Crystals that contain tin: mean nearest-neighbour distance, transverse speed of sound, shear modulus and bulk modulus

Below are the mean nearest-neighbour distance, transverse speed of sound, shear modulus and bulk modulus of 11 crystals that contain tin. All values come from SevenNet-l3i5+D3(BJ) calculations run in SevenNet.

| crystal | mean nearest-neighbour distance (Å) | transverse speed of sound (km/s) | shear modulus (GPa) | bulk modulus (GPa) |
|---|---|---|---|---|
| Si4GeSnN8 (Pm) | 1.7639 | 4.234 | 75.46 | 168.31 |
| Ge2SnO6 (C2) | 1.7829 | 1.825 | 15.06 | 32.42 |
| Si2GeSnO8 (Cmm2) | 1.8213 | 4.996 | 139.19 | 231.76 |
| Si2GeSnO8 (Pm) | 1.8394 | 5.042 | 141.60 | 244.17 |
| Zn4SiSnO8 (I-4) | 1.8468 | 2.455 | 30.36 | 108.84 |
| Hf2SiSnO8 (I-4m2) | 1.8489 | 3.076 | 68.80 | 202.19 |
| HfZn2SnO6 (R3) | 2.0137 | 3.078 | 71.01 | 172.33 |
| ZrHfSn2O8 (C222) | 2.0626 | 2.518 | 39.26 | 166.46 |
| Ca2HfSnO6 (P2_1/c) | 2.1273 | 3.694 | 84.77 | 161.12 |
| NaYSn2O6 (P4/mmm) | 2.1656 | 3.700 | 77.81 | 159.73 |
| NaLaSn2O6 (P4/mmm) | 2.1825 | 3.543 | 77.21 | 156.87 |

Of all the crystals listed, NaLaSn2O6 has the largest mean nearest-neighbour distance at 2.1825 Å, while Si4GeSnN8 has the smallest at 1.7639 Å. For this set of crystals, knowing the mean nearest-neighbour distance tells us little about the bulk modulus.